**The outward shift of the neighbours, maximum shift of a host atom and defect formation energy of silicon vacancies**

The table lists 12 silicon vacancies with their outward shift of the neighbours, maximum shift of a host atom and defect formation energy. All values were calculated with r2SCAN in VASP.

```
crystal   crystal structure                                                     defect  mean outward shift of neighbours (Å)  max. shift of a host atom (Å)  defect formation energy (eV)
SiGeO4                 Cmmm                               Si vacancy, cell of 23 atoms                                 0.129                           0.19                        15.125
Ti5Si3             P6_3/mcm                               Si vacancy, cell of 31 atoms                                -0.004                           0.07                         4.086
Si11Ge                 Pmm2                 Si vacancy (site 5 of 7), cell of 23 atoms                                -0.112                           0.32                         3.608
Si15Ge                 Amm2                 Si vacancy (site 3 of 8), cell of 31 atoms                                -0.076                           0.21                         3.518
Si3Ge                    Pm                 Si vacancy (site 9 of 9), cell of 23 atoms                                -0.053                           0.32                         3.274
SiGe5                 P-3m1                               Si vacancy, cell of 35 atoms                                -0.217                           0.39                         3.023
W4MoSi10               Immm  Si vacancy (next to 1 Mo, 5 Si and 4 W), cell of 29 atoms                                -0.025                           0.12                         2.731
RhSi                  P2_13                               Si vacancy, cell of 31 atoms                                 0.043                           0.10                         1.909
ZrSi2                  Cmcm       Si vacancy (next to 4 Si and 4 Zr), cell of 29 atoms                                 0.013                           0.06                         1.632
ZrTaSi2                R-3m                               Si vacancy, cell of 27 atoms                                 0.059                           0.09                         1.613
Ti3IrSi4                 Pm                 Si vacancy (site 4 of 4), cell of 31 atoms                                -0.034                           0.20                         1.553
PdPtSi2              P2_1/m                 Si vacancy (site 2 of 2), cell of 31 atoms                                -0.001                           0.16                         0.616
```

At the top of the range in outward shift of the neighbours is the Si vacancy in SiGeO4, with 0.129 Å. At the bottom is the Si vacancy in SiGe5, with -0.217 Å. The maximum shift of a host atom and the outward shift of the neighbours tend to move in opposite directions. A larger maximum shift of a host atom usually comes with a smaller outward shift of the neighbours. The Si vacancy in SiGeO4 and the Si vacancy in Ti5Si3 break the tendency. With 0.19 Å, the Si vacancy in SiGeO4 has a larger maximum shift of a host atom than the Si vacancy in Ti5Si3, which has 0.07 Å. Yet the outward shift of the neighbours of the Si vacancy in SiGeO4, 0.129 Å, is larger than that of the Si vacancy in Ti5Si3, -0.004 Å. The defects are neutral. Their energies are for atoms exchanged with the pure elements.